**Table of mean nearest-neighbour distance, refractive index at 193 nm and effective hole mass for crystals that contain germanium**

Calculated values only: mean nearest-neighbour distance, refractive index at 193 nm and effective hole mass of 8 crystals that contain germanium, obtained with VASP 6.6.1 at the r2SCAN level.

| crystal | structure | mean nearest-neighbour distance (Å) | refractive index at 193 nm | hole mass (mₑ) |
|---|---|---|---|---|
| Ge2PN3 | P2_1 | 1.6669 | 2.3 | 0.56 |
| ZnGeO3 | R3c | 1.8968 | 2.3 | 2.46 |
| Ca2GeO4 | I4/mmm | 1.9903 | 2.5 | 1.28 |
| Sr2SiGeO6 | P4/mmm | 1.9946 | 2.1 | 0.94 |
| Mg3BeGe4P8 | C2 | 2.3310 | 1.8 | 0.32 |
| MgAg2GeSe4 | I-4 | 2.4721 | 2.4 | 0.38 |
| Mg2Ag4GeSnSe8 | C2 | 2.5225 | 2.2 | 0.35 |
| Ge3PbTe4 | R3m | 2.8498 | 0.8 | 0.29 |

At 2.5, the refractive index at 193 nm of Ca2GeO4 is the highest in the set, while Ge3PbTe4 sits at the bottom with 0.8. A larger effective hole mass tends to come with a higher refractive index at 193 nm in this set. Compare Sr2SiGeO6 with MgAg2GeSe4. The effective hole mass of Sr2SiGeO6 is 0.94 mₑ, that of MgAg2GeSe4 0.38 mₑ, and yet the refractive index at 193 nm of Sr2SiGeO6 (2.1) is lower than that of MgAg2GeSe4 (2.4). These calculations say nothing about whether every crystal here can be made. Several may exist only on paper.